**Computed electron affinity, band gap and ionisation energy of films that contain germanium**

Below are 10 films that contain germanium with their electron affinity, band gap and ionisation energy. The values were calculated with PBEsol, using the unnamed code.

| crystal | crystal structure | film | electron affinity (eV) | band gap (eV) | ionisation energy (eV) |
|---|---|---|---|---|---|
| GeO2(100) | rutile | 4.4 Å | 5.938 | 2.66 | 8.6 |
| SiGeO4(110) | I4_1md | 8.6 Å | 5.422 | 3.01 | 8.4 |
| ZnGeO3(10-11) | R-3 | 12.4 Å | 5.409 | 1.72 | 7.1 |
| Ag2GeTeS2(010) | Imm2 | 5.9 Å | 4.640 | 0.41 | 5.0 |
| In2GeTe(110) | I-42d | 4.5 Å | 3.760 | 1.22 | 5.0 |
| CdGeAs2(110) | I-42d | 16.8 Å | 4.425 | 0.52 | 4.9 |
| CdGeAsP(11-20) | R3m | 8.1 Å | 4.651 | 0.20 | 4.9 |
| SrCoGe2O6(001) | C2/c | 5.3 Å | 4.535 | 0.28 | 4.8 |
| SiGe2Sn(100) | Pmn2_1 | 8.2 Å, H-capped | 3.472 | 1.06 | 4.5 |
| Mg2Ge(110) | antifluorite | 9.0 Å | 3.621 | 0.22 | 3.8 |

GeO2(100) has the largest electron affinity in the table (5.938 eV). The smallest electron affinity belongs to SiGe2Sn(100) (3.472 eV). There is a tendency for the electron affinity to be larger in crystals whose ionisation energy is higher. Not every pair follows the tendency. In2GeTe(110) has a higher ionisation energy than CdGeAsP(11-20) (5.0 eV against 4.9 eV), yet its electron affinity of 3.760 eV is smaller than the 4.651 eV of CdGeAsP(11-20). Of the crystals, 4 contain oxygen. Their mean electron affinity is 5.326 eV, that of the others 4.095 eV.